Table of surface energy and mean nearest-neighbour distance for films with (100) faces that contain fluorine

Calculated values of surface energy and mean nearest-neighbour distance for 12 films with (100) faces that contain fluorine follow. Method: PET-MAD-S 1.6, program: UPET.

\begin{tabular}{lrrrr}
\hline
crystal & crystal structure & film & surface energy (J/m²) & mean nearest-neighbour distance (Å) \\
\hline
Cs2NF(100) & Imm2 & 3.7 Å & 0.09 & 2.69 \\
PbBrF(100) & P4/nmm & 10.4 Å & 0.34 & 2.61 \\
BaIF(100) & P4/nmm & 9.2 Å & 0.39 & 2.88 \\
CaHgF4(100) & Cmmm & 10.9 Å & 0.40 & 2.24 \\
Rb2AgPdF6(100) & I4/mmm & 9.2 Å & 0.46 & 2.20 \\
BaClF(100) & P4/nmm & 8.9 Å & 0.49 & 2.75 \\
BaSrF4(100) & P4/nmm & 6.3 Å & 0.59 & 2.51 \\
CaCdF4(100) & Pmmn & 3.9 Å & 0.64 & 2.22 \\
BaCdAsF(100) & P4/nmm & 8.8 Å & 0.68 & 2.61 \\
PdF2(100) & P4\_2/mnm & 7.2 Å & 0.73 & 2.09 \\
MgF2(100) & rutile & 9.3 Å & 0.87 & 1.95 \\
SrZnNF(100) & P4/nmm & 5.5 Å & 0.88 & 2.16 \\
\hline
\end{tabular}

The surface energy ranges from 0.09 J/m² for Cs2NF(100) to 0.88 J/m² for SrZnNF(100). Where the surface energy is higher, the mean nearest-neighbour distance is usually smaller. The trend breaks for BaCdAsF(100) and Rb2AgPdF6(100). Although the surface energy of BaCdAsF(100) is higher, at 0.68 J/m² against 0.46 J/m², its mean nearest-neighbour distance of 2.61 Å is larger than the 2.20 Å of Rb2AgPdF6(100).